Listed below are 13 crystals of space group Amm2 with their Young's modulus and transverse speed of sound, as obtained from MACE-MPA-0 calculations in MACE 0.3.16.

```
crystal        Young's modulus (GPa)  transverse speed of sound (km/s)
Al4SiSnO10                       238                              4.70
ZrHf3Al12                        199                              3.73
Sr2ScNbO6                        152                              3.48
NaLaRu2O6                        150                              3.00
CuAg6Pt7                         128                              1.77
LiGaNi3Cu3                       122                              2.42
Ba2TiPbO6                        122                              2.66
Al3NiCuPt                        117                              2.29
Sr3CaZn2N4                        86                              2.78
Mg2ZnCuO4                         75                              2.63
Ca8Bi3PO2                         73                              2.55
Ga2FeAg                           65                              1.71
SnPbBiSbCl2O4                     40                              1.52
```

The transverse speed of sound is highest for Al4SiSnO10 (4.70 km/s) and lowest for SnPbBiSbCl2O4 (1.52 km/s). A higher Young's modulus mostly goes with a higher transverse speed of sound in this set. The tendency does not hold in every case. Compare CuAg6Pt7 and Sr3CaZn2N4: the former has the higher Young's modulus (128 GPa against 86 GPa), but its transverse speed of sound is lower (1.77 km/s against 2.78 km/s). Averaged over the 3 crystals that contain aluminium, the transverse speed of sound is 3.57 km/s. Over the others it is 2.45 km/s. Some of these crystals exist only on paper, and calculations of this kind do not show which of them can be made.